# Worked example: estimated Vickers hardness, transverse speed of sound and band gap of crystals that contain phosphorus

We look at 7 crystals that contain phosphorus. The table gives their estimated Vickers hardness, transverse speed of sound and band gap. The values were calculated in VASP 6.6.1 with r2SCAN.

```
crystal          estimated Vickers hardness (GPa)  transverse speed of sound (km/s)  band gap (eV)
AlGa2P3 (I-4m2)                                 8                               3.9           1.91
Ga3AsP2 (I-4m2)                                 8                               3.4           1.75
Al4As3P (P-43m)                                 7                               3.7           1.69
Al3InP4 (P-43m)                                 7                               3.9           2.06
GaInAsP (Pmm2)                                  6                               2.8           0.72
In3As2P (I-4m2)                                 5                               2.4           0.37
In3SbP2 (P3m1)                                  4                               2.4           0.00
```

Al3InP4 has the largest band gap in the table, 2.06 eV. The smallest band gap belongs to In3SbP2, with 0.00 eV. Crystals with a larger band gap mostly have a higher transverse speed of sound as well.

Ga3AsP2 has a larger band gap than Al4As3P (1.75 eV against 1.69 eV). Yet its transverse speed of sound is lower: 3.4 km/s against 3.7 km/s. The mean band gap is 1.89 eV for the 3 crystals that contain aluminium. For the others it is 0.71 eV.